The electron affinity, band gap and ionisation energy shown for these 19 films with (11-20) faces are calculated values, obtained with optB88-vdW in CP2K. Before these calculations, the crystal structures were relaxed with PBEsol.

| crystal | crystal structure | film | electron affinity (eV) | band gap (eV) | ionisation energy (eV) |
|---|---|---|---|---|---|
| Al3In2B5N10(11-20) | – | 7 Å, In at the surface | 3.65 | 0.7 | 4.4 |
| AlGa4As3P2(11-20) | R3m | 5.9 Å | 5.03 | 0.3 | 5.4 |
| Mg3P2(11-20) | P-3m1 | 12.4 Å | 3.65 | 0.9 | 4.6 |
| LiNbO3(11-20) | R3c | 5.1 Å | 2.98 | 3.6 | 6.6 |
| Zn5SeS4(11-20) | R3m | 3.8 Å | 3.45 | 2.8 | 6.3 |
| KLuF4(11-20) | R-3m | 7.7 Å | 1.56 | 5.9 | 7.4 |
| BaCaF4(11-20) | R-3m | 6.2 Å | 1.15 | 5.3 | 6.5 |
| HfTeO(11-20) | P3m1 | 5.3 Å | 4.27 | 1.1 | 5.4 |
| Ga3In2As5(11-20) | R3m | 8.3 Å | 3.93 | 1.0 | 5.0 |
| Al3Ga2B5N10(11-20) | – | 7 Å, Ga at the surface | 3.46 | 2.0 | 5.5 |
| SnC(11-20) | wurtzite | 7.1 Å, H-capped | 2.05 | 3.0 | 5.0 |
| LaYO3(11-20) | P3m1 | 7.6 Å | 1.65 | 2.7 | 4.4 |
| AlInSbAs(11-20) | R3m | 6.5 Å | 4.88 | 0.2 | 5.0 |
| AlTlAsP(11-20) | P3m1 | 6.2 Å | 4.74 | 0.8 | 5.6 |
| GaInS3(11-20) | R3c | 12.7 Å | 5.43 | 1.4 | 6.8 |
| Ga3SbAs2(11-20) | P3m1 | 4.1 Å | 3.91 | 1.2 | 5.1 |
| SrAlGeH(11-20) | P3m1 | 8.5 Å | 3.55 | 0.6 | 4.1 |
| SiGe2Sn(11-20) | R3m | 8.2 Å, H-capped | 3.33 | 1.1 | 4.4 |
| Al2SbAs(11-20) | R3m | 8.4 Å | 4.33 | 1.0 | 5.3 |

Where the band gap is larger, the electron affinity is usually smaller. GaInS3(11-20) and SrAlGeH(11-20) do not fit the pattern. The band gap of GaInS3(11-20), 1.4 eV, is larger than that of SrAlGeH(11-20), 0.6 eV, but its electron affinity is larger: 5.43 eV versus 3.55 eV.

Those that contain arsenic, 6 in all, reach a mean electron affinity of 4.47 eV, while the remaining crystals average 3.09 eV. The largest electron affinity in the table belongs to GaInS3(11-20), at 5.43 eV, and the smallest electron affinity to BaCaF4(11-20), at 1.15 eV.